Computed mean nearest-neighbour distance and elastic constant C33 across crystals that contain hydrogen

For 6 crystals that contain hydrogen, we calculated the mean nearest-neighbour distance and elastic constant C33 using PET-OMat-S as implemented in UPET 0.3.1, and the results are collected here.

```
crystal	structure	mean nearest-neighbour distance (Å)	C33 (GPa)
LaScH4	R-3m	2.150	152.4
MgH2	rutile	1.940	129.4
NaLiGaH2	I4mm	1.914	43.3
LaNdH6	R-3m	2.356	186.2
Li2PdH4	I4/mmm	1.809	71.8
SrMg2SnH8	P-3m1	1.919	52.8
```

The mean nearest-neighbour distance ranges from 1.809 Å for Li2PdH4 to 2.356 Å for LaNdH6. Crystals with a higher elastic constant C33 tend to have a larger mean nearest-neighbour distance as well. An exception appears for Li2PdH4 and NaLiGaH2, where Li2PdH4 has the higher elastic constant C33 (71.8 GPa against 43.3 GPa) but a smaller mean nearest-neighbour distance (1.809 Å against 1.914 Å).